Crystals that contain manganese and their calculated effective hole mass and net spin moment per atom

The following table holds calculated values. It gives the effective hole mass and net spin moment per atom for 7 crystals that contain manganese. The calculations used PBE+U in SIESTA. The geometries come from an earlier relaxation with PBEsol, a separate method. The column for mean atomic mass needs no calculation. It is taken from the chemical formula.

```
crystal,hole mass (mₑ),net moment per atom (μB),mean atomic mass (u)
MnNiO3 (R-3),1.33,0.2,32.3
TiMn2MoO7 (Cm),1.36,0.9,33.2
Mn2MoSiO7 (Cm),1.45,0.9,31.4
RbLiMn3O6 (C2),2.08,0.5,32.1
KLiMn3O6 (C2),2.50,0.5,27.9
TiMnO3 (R-3),2.69,0.0,30.2
Li2MnF4 (Cmmm),4.06,0.7,20.7
```

The net spin moment per atom does not follow the effective hole mass in any clear way here.